## Single layers: mean nearest-neighbour distance and minimum direct gap

Below are 8 single layers with their mean nearest-neighbour distance and minimum direct gap. All values come from PBEsol calculations run in SIESTA.

```
crystal,mean nearest-neighbour distance (Å),minimum direct gap (eV)
PdS2,2.1864,1.62
PdSe2,2.4417,1.44
Ga2Tl2TeS3,2.4758,0.38
SnS2,2.5953,1.76
LuInAsCl,2.7844,2.25
PdTe2,2.6204,1.27
HfBrN,2.3193,1.99
Zn3SnSe2S2,2.4621,1.44
```

We see no clear link between the minimum direct gap and the mean nearest-neighbour distance among these crystals.